### Table of density of states near the Fermi level and mean nearest-neighbour distance for films with (010) faces

Below are the calculated density of states near the Fermi level and mean nearest-neighbour distance of 7 films with (010) faces. All values come from r2SCAN calculations in the unnamed plane-wave code.

```
crystal,crystal structure,film,DOS within 0.2 eV of the Fermi level (states/eV per atom),mean nearest-neighbour distance (Å)
TiNbO4(010),Cmmm,10.2 Å,0.57,1.932
NbWO4(010),Cmmm,10.6 Å,0.43,1.957
Cd5HgO6(010),C2/m,15.0 Å,0.14,2.299
Ni2Pd4Si3(010),Amm2,5.3 Å,0.30,2.319
Zr2SiC(010),Pmc2_1,10.1 Å,0.43,2.348
PtGe(010),–,"7 Å, Pt at the surface",0.42,2.460
Ti2SiGe(010),C2/m,5.5 Å,0.81,2.631
```

Of the crystals listed, Ti2SiGe(010) has the highest density of states near the Fermi level (0.81 states/eV per atom) and Cd5HgO6(010) the lowest (0.14 states/eV per atom). The mean nearest-neighbour distance does not follow the density of states near the Fermi level in any clear way here.